Using UPET with PET-OMat-S, we computed the volume per atom and density for a set of 17 crystals of space group R3m, listed in the table that follows. Mean atomic masses are included for reference. They come from the formulas, not from the calculations.

| crystal | volume per atom (Å³) | density (g/cm³) | mean atomic mass (u) |
|---|---|---|---|
| Ga4InBi5 | 35.15 | 6.796 | 143.86 |
| MgIn3Pt2 | 22.17 | 9.473 | 126.49 |
| AlInBiSb | 35.03 | 5.600 | 118.14 |
| Cd4HgSe5 | 30.08 | 5.769 | 104.51 |
| MgHg3SeS3 | 26.86 | 6.192 | 100.15 |
| GaIn4Sb3P2 | 31.01 | 5.120 | 95.62 |
| AlHgSbS | 28.73 | 5.511 | 95.35 |
| KLuTeS | 29.65 | 5.232 | 93.43 |
| Al5BiSb4 | 30.84 | 4.474 | 83.09 |
| AlIn6As2P5 | 26.45 | 4.576 | 72.90 |
| PbZrO3 | 15.05 | 7.646 | 69.28 |
| Al3In2As5 | 25.84 | 4.403 | 68.52 |
| ZrTiPb2O6 | 13.88 | 7.770 | 64.95 |
| Ga3In2P5 | 23.07 | 4.274 | 59.37 |
| Be2Cd3S5 | 21.18 | 4.042 | 51.56 |
| ZrHf2Ge2O10 | 10.38 | 8.033 | 50.23 |
| VSi2B | 12.46 | 3.927 | 29.48 |

- There is a general tendency for a larger volume per atom to come with a higher mean atomic mass, with some exceptions.
- Not every crystal fits, though. MgIn3Pt2 has a mean atomic mass of 126.49 u against 83.09 u for Al5BiSb4, but its volume per atom, at 22.17 Å³, is smaller than the 30.84 Å³ of Al5BiSb4.
- The mean atomic mass hardly separates PbZrO3 from Al3In2As5 (69.28 u against 68.52 u), while the volume per atom does, at 15.05 Å³ and 25.84 Å³.
- The largest volume per atom belongs to Ga4InBi5 and the smallest volume per atom to ZrHf2Ge2O10, with 35.15 Å³ and 10.38 Å³ respectively.
- For the 3 entries that contain zirconium, the mean volume per atom comes to 13.10 Å³, while the remaining crystals average 27.04 Å³.